## Calculated volume per atom, effective electron mass and band gap for crystals of space group P2 that contain sulfur

Listed below are 6 crystals of space group P2 that contain sulfur together with their volume per atom, effective electron mass and band gap, as obtained from calculations with PBE in VASP.

```json
[
  {"crystal": "SiGeTeS3", "volume per atom (Å³)": 27.6, "electron mass (mₑ)": 0.815, "band gap (eV)": 1.7},
  {"crystal": "AlGaCdS4", "volume per atom (Å³)": 23.4, "electron mass (mₑ)": 0.241, "band gap (eV)": 2.4},
  {"crystal": "ZrHfGe2S8", "volume per atom (Å³)": 26.2, "electron mass (mₑ)": 0.422, "band gap (eV)": 1.2},
  {"crystal": "ZrSiGeS6", "volume per atom (Å³)": 33.2, "electron mass (mₑ)": 1.070, "band gap (eV)": 1.4},
  {"crystal": "TiSiS4", "volume per atom (Å³)": 31.5, "electron mass (mₑ)": 1.005, "band gap (eV)": 1.0},
  {"crystal": "CdHgTeS", "volume per atom (Å³)": 28.3, "electron mass (mₑ)": 0.184, "band gap (eV)": 0.4}
]
```

As a rule, though not without exceptions, a larger volume per atom is accompanied by a larger effective electron mass. Against this tendency, CdHgTeS has a larger volume per atom than ZrHfGe2S8 (28.3 Å³ and 26.2 Å³) but a smaller effective electron mass (0.184 mₑ and 0.422 mₑ).